The table below holds the electron affinity, band gap and ionisation energy of 14 films with (100) faces that contain oxygen, obtained from LDA calculations performed in SIESTA. The structures used here were obtained from an earlier relaxation with PBE.

\begin{tabular}{lrrrrr}
\hline
crystal & crystal structure & film & electron affinity (eV) & band gap (eV) & ionisation energy (eV) \\
\hline
SnSiO4(100) & P-42\_1m & 4.5 Å & 5.75 & 2.374 & 8.1 \\
CdSiO3(100) & C2/m & 20.2 Å & 5.48 & 1.922 & 7.4 \\
ZrO2(100) & Pca2\_1 & 8.0 Å & 3.79 & 3.539 & 7.3 \\
TiWO5(100) & Pmn2\_1 & 5.7 Å & 5.57 & 1.700 & 7.3 \\
AlGaO3(100) & C2/m & 5.9 Å & 4.41 & 2.825 & 7.2 \\
SnO2(100) & P4\_2/nmc & 14.4 Å & 6.75 & 0.219 & 7.0 \\
AlInO3(100) & C2/m & 19.2 Å & 4.76 & 2.198 & 7.0 \\
In2O3(100) & C2/m & 19.3 Å & 6.09 & 0.660 & 6.7 \\
HfO2(100) & P4\_2/nmc & 7.2 Å & 2.52 & 3.698 & 6.2 \\
YClO(100) & P4/nmm & 9.8 Å & 1.70 & 4.349 & 6.1 \\
CaZrO3(100) & Pnma & 5.8 Å & 1.95 & 3.652 & 5.6 \\
Mg3ZnO4(100) & I4/mmm & 4.3 Å & 2.68 & 2.500 & 5.2 \\
YZnAsO(100) & P4/nmm & 4.0 Å & 3.18 & 1.208 & 4.4 \\
HfWO4(100) & P-1 & 5.0 Å & 3.24 & 0.351 & 3.6 \\
\hline
\end{tabular}

The largest band gap belongs to YClO(100) (4.349 eV), the smallest to SnO2(100) (0.219 eV). A larger electron affinity mostly goes with a smaller band gap. SnSiO4(100) departs from this trend: its electron affinity of 5.75 eV exceeds the 3.24 eV of HfWO4(100), yet its band gap of 2.374 eV is larger than the 0.351 eV of HfWO4(100).